### Crystals that contain scandium: Young's modulus, minimum optical phonon frequency and density

The Young's modulus, minimum optical phonon frequency and density below were calculated for 18 crystals that contain scandium with PET-OMAD-S, using UPET. Mean atomic masses come from the formulas, not from the calculations.

```
crystal       structure  Young's modulus (GPa)  mean atomic mass (u)  min. optical phonon at Γ (cm⁻¹)  density (g/cm³)
YSc4N5             C2/m                 353.73                  33.9                           179.34            4.773
YSc7N8             Cmmm                 370.17                  32.2                           163.30            4.633
Y2Sc3N5            C2/m                 327.69                  38.3                           156.18            5.110
Sc5AlN6              Cm                 197.82                  28.0                           150.01            3.686
YScN2              Pmmn                 321.92                  40.5                           147.28            5.277
Sc5InN6              Cm                 186.64                  35.3                           127.58            4.385
Sc3PbC            Pm-3m                 186.06                  70.8                           125.63            6.430
Sc3Al2GaN6           Cm                 170.96                  28.5                           123.88            3.817
Sc4AlGa3N8           Pm                 117.83                  33.0                           112.91            4.413
ScNi2       cubic Laves                 180.95                  54.1                           110.30            6.823
Y2Sc2InN5          C2/m                 275.65                  45.3                            99.49            5.916
Sc4GaN5            R-3m                 298.82                  32.0                            97.98            4.922
ScInN2           Pna2_1                 115.47                  46.9                            91.09            5.272
ScGaInN3             Cm                 148.86                  45.3                            88.68            5.518
ScH2Cl           P6/mmm                  79.36                  20.6                            26.32            2.620
Sc2PbTe4           Pnma                  54.45                 115.4                            22.47            6.503
ScCuTe2            R-3m                  61.57                  90.9                            15.75            6.509
Sc2BN3             C2/m                 201.48                  23.8                          -463.06            3.894
```

Minimum optical phonon frequency and Young's modulus mostly rise together: a higher minimum optical phonon frequency usually means a higher Young's modulus. Sc4AlGa3N8 and Sc2BN3 are an exception. With 112.91 cm⁻¹ against -463.06 cm⁻¹, Sc4AlGa3N8 has the higher minimum optical phonon frequency, yet its Young's modulus of 117.83 GPa is lower than the 201.48 GPa of Sc2BN3. Sc3PbC and Sc4GaN5 are another exception: Sc3PbC has the higher minimum optical phonon frequency (125.63 cm⁻¹ against 97.98 cm⁻¹), but its Young's modulus is lower (186.06 GPa against 298.82 GPa). YSc7N8 has the highest Young's modulus in the table, 370.17 GPa, and Sc2PbTe4 the lowest Young's modulus, 54.45 GPa. In this table a negative frequency denotes an imaginary mode. Its presence means the structure is unstable as given. Calculations like these leave open whether all the crystals can be made. Some of them exist only on paper.